Phosphorus-doped crystals that contain tin: calculated distance to the site's neighbours, density of states near the Fermi level, change in volume per atom and substitution energy

The table below lists the distance to the site's neighbours, density of states near the Fermi level, change in volume per atom and substitution energy of 6 phosphorus-doped crystals that contain tin, all calculated with PBEsol in VASP.

| crystal | crystal structure | defect | mean distance to neighbours (Å) | DOS within 0.4 eV of the Fermi level (states/eV per atom) | change in volume (%) | substitution energy (eV) |
|---|---|---|---|---|---|---|
| Si4Ge2SnC3 | P3m1 | P-doped, cell of 30 atoms | 2.223 | 0.2 | 4.26 | 0.55 |
| Sn | P6_3/mmc | P-doped, cell of 36 atoms | 2.655 | 0.2 | -1.27 | 0.67 |
| SiGeSn | P-3m1 | P-doped, cell of 24 atoms | 2.465 | 0.2 | -0.17 | 0.33 |
| Cd2SnTeSe2 | P3m1 | P-doped, cell of 24 atoms | 2.770 | 0.2 | -1.71 | 1.05 |
| Si4GeSn | Cm | P-doped, cell of 36 atoms | 2.414 | 0.1 | -0.21 | 0.09 |
| Si5GeSn2 | R3m | P-doped, cell of 32 atoms | 2.417 | 0.1 | -0.35 | 0.31 |

The substitution energy spans from 0.09 eV for P-doped Si4GeSn up to 1.05 eV for P-doped Cd2SnTeSe2. There is a tendency here: where the density of states near the Fermi level is higher, the substitution energy is mostly higher as well. The defects carry no charge, and the energies assume that atoms are exchanged with the pure elements.